# Exercise: band gaps for a set of crystals that contain oxygen

Consider the following 14 crystals that contain oxygen. Their band gaps were calculated using Quantum ESPRESSO at the vdW-DF3-opt2 level, and the results are given in the table. Before these calculations were made, each structure was relaxed using HSE06. We should add that the mean atomic mass comes from the formula of each crystal rather than from the calculations.

```json
[
  {"crystal": "Ba2ZrGeO6 (P4/mmm)", "band gap (eV)": 1.752, "mean atomic mass (u)": 53.5},
  {"crystal": "Ta3NbO10 (Cm)", "band gap (eV)": 1.989, "mean atomic mass (u)": 56.8},
  {"crystal": "Ba3ZrTi2O9 (P-3m1)", "band gap (eV)": 2.219, "mean atomic mass (u)": 49.5},
  {"crystal": "CuScO2 (R-3m)", "band gap (eV)": 2.261, "mean atomic mass (u)": 35.1},
  {"crystal": "Ba3HfTi2O9 (P-3m1)", "band gap (eV)": 2.272, "mean atomic mass (u)": 55.3},
  {"crystal": "Ba2ZrSnO6 (P4/mmm)", "band gap (eV)": 2.366, "mean atomic mass (u)": 58.1},
  {"crystal": "Ba3Ti2SnO9 (P-3m1)", "band gap (eV)": 2.628, "mean atomic mass (u)": 51.4},
  {"crystal": "NaTaO3 (R3c)", "band gap (eV)": 2.897, "mean atomic mass (u)": 50.4},
  {"crystal": "Ta2ZnO6 (P4_2/mnm)", "band gap (eV)": 2.902, "mean atomic mass (u)": 58.1},
  {"crystal": "Y3NbO7 (Cmcm)", "band gap (eV)": 3.021, "mean atomic mass (u)": 42.9},
  {"crystal": "Ta2O5 (C2/m)", "band gap (eV)": 3.302, "mean atomic mass (u)": 63.1},
  {"crystal": "Ba2ZrHfO6 (P4/mmm)", "band gap (eV)": 3.324, "mean atomic mass (u)": 64.0},
  {"crystal": "NaLiTa2O6 (R3)", "band gap (eV)": 3.501, "mean atomic mass (u)": 48.8},
  {"crystal": "LiTaO3 (R3c)", "band gap (eV)": 3.879, "mean atomic mass (u)": 47.2}
]
```

The mean atomic mass does not follow the band gap in any obvious way here. If we group together the 6 crystals that contain tantalum, their band gaps average 3.078 eV. The other crystals average 2.480 eV.

These calculations say nothing about whether each crystal can be made, and a number of them exist only on paper.